Calculated values, PBEsol in VASP: density of states near the Fermi level and work function for 11 films with (100) faces, one row per crystal.

| crystal | crystal structure | film | DOS within 0.2 eV of the Fermi level (states/eV per atom) | work function (eV) |
|---|---|---|---|---|
| Mn2As(100) | P4/nmm | 5.3 Å | 0.89 | 4.1 |
| Hf2SiC(100) | Pmn2_1 | 9.6 Å | 0.39 | 4.1 |
| LaMg4ScZn4(100) | – | 9 Å, Sc at the surface | 0.72 | 3.6 |
| TiW3(100) | C2/m | 13.4 Å | 0.87 | 4.8 |
| AuRhPb4(100) | I422 | 13.9 Å | 0.51 | 3.8 |
| Ba3Al2Si2(100) | Immm | 10.6 Å | 0.93 | 3.0 |
| TaMo2(100) | Fmmm | 9.5 Å | 1.03 | 4.0 |
| TaNb3O8(100) | Cmmm | 6.9 Å | 0.37 | 4.0 |
| AlPb(100) | C2/m | 10.6 Å | 0.59 | 3.9 |
| Si2GeC(100) | Pmn2_1 | 4.9 Å | 0.39 | 5.0 |
| Ca5B2C3O5(100) | – | 9 Å, B at the surface | 0.47 | 2.7 |

- Sorting by the density of states near the Fermi level does not bring the work function into any recognisable order.
- Taking only the 3 crystals that contain carbon, I get a mean density of states near the Fermi level of 0.42 states/eV per atom. The others give 0.74 states/eV per atom.
- Of all rows, TaMo2(100) shows the highest density of states near the Fermi level, at 1.03 states/eV per atom. The lowest density of states near the Fermi level belongs to TaNb3O8(100), at 0.37 states/eV per atom.